This table holds the defect formation energy, maximum gap near the Fermi level and maximum shift of a host atom of 11 point defects in crystals that contain tungsten, calculated with r2SCAN+D3(BJ) in the unnamed plane-wave code.

| crystal | crystal structure | defect | defect formation energy (eV) | max. gap near the Fermi level (eV) | max. shift of a host atom (Å) |
|---|---|---|---|---|---|
| WMo3Se8 | P-6m2 | Se interstitial, cell of 37 atoms | 2.2 | 0.8 | 1.69 |
| W2Mo2TeS7 | P3m1 | Mo vacancy (site 1 of 2), cell of 35 atoms | 6.5 | 0.4 | 0.34 |
| W4Se5S3 | Cm | S-on-W antisite (site 4 of 4), cell of 24 atoms | 5.4 | 0.4 | 0.12 |
| WMoS4 | Pm | S vacancy (site 2 of 4), cell of 35 atoms | 3.3 | 0.6 | 0.10 |
| WSeS | Pm | Se vacancy (site 3 of 4), cell of 23 atoms | 3.1 | 0.7 | 0.09 |
| W2MoSeS5 | – | S vacancy (site 3 of 5), sheet, cell of 26 atoms | 3.2 | 1.0 | 0.07 |
| WMo3S8 | Imm2 | S vacancy (site 4 of 4), cell of 23 atoms | 3.5 | 0.4 | 0.05 |
| WS2 | P6_3/mmc | S vacancy, +2.4% biaxial strain in the (0001) plane, cell of 23 atoms | 2.4 | 0.3 | 0.04 |
| WMoSe2S2 | P3m1 | S-on-Se antisite (site 3 of 4), cell of 36 atoms | −0.6 | 0.6 | 0.03 |
| W3MoS8 | P-6m2 | Mo-on-W antisite (site 2 of 2), cell of 48 atoms | −0.2 | 0.9 | 0.01 |
| WMo2S6 | – | Mo-on-W antisite, sheet, cell of 36 atoms | −0.2 | 1.7 | 0.01 |

As a rule in this table, a larger maximum shift of a host atom goes together with a higher defect formation energy. One pair that does not fit is the Se interstitial in WMo3Se8 (maximum shift of a host atom 1.69 Å, defect formation energy 2.2 eV) and the S vacancy in WMo3S8 (maximum shift of a host atom 0.05 Å, defect formation energy 3.5 eV). The maximum shift of a host atom of the Se interstitial in WMo3Se8 is larger, and still its defect formation energy is lower.